### Computed band gaps of crystals of space group P3m1

The following band gaps of 7 crystals of space group P3m1 were calculated with PySCF 2.15.1 at the LDA level. The crystal structures were relaxed beforehand with rev-vdW-DF2. The formula alone fixes the mean atomic mass, so this column is not a computed result.

| crystal | mean atomic mass (u) | band gap (eV) |
|---|---|---|
| ScGe2SbS5 | 52.48 | 0.7 |
| ScGe2SbSe5 | 78.54 | 0.6 |
| ScGe2SbTe5 | 105.55 | 0.4 |
| Al3B3PN5 | 17.87 | 0.3 |
| Ge2SbAsTe5 | 108.88 | 0.2 |
| Ge2SnC3 | 50.00 | 0.0 |
| TaInPI | 113.41 | 0.0 |

The table gives no sign of a systematic relation between band gap and mean atomic mass. The series ScGe2SbS5 0.7 eV, ScGe2SbSe5 0.6 eV, ScGe2SbTe5 0.4 eV replaces one element by the next in its group, and the band gap decreases each time. For the 3 crystals that contain scandium, the mean band gap comes to 0.6 eV, while the other crystals give 0.1 eV.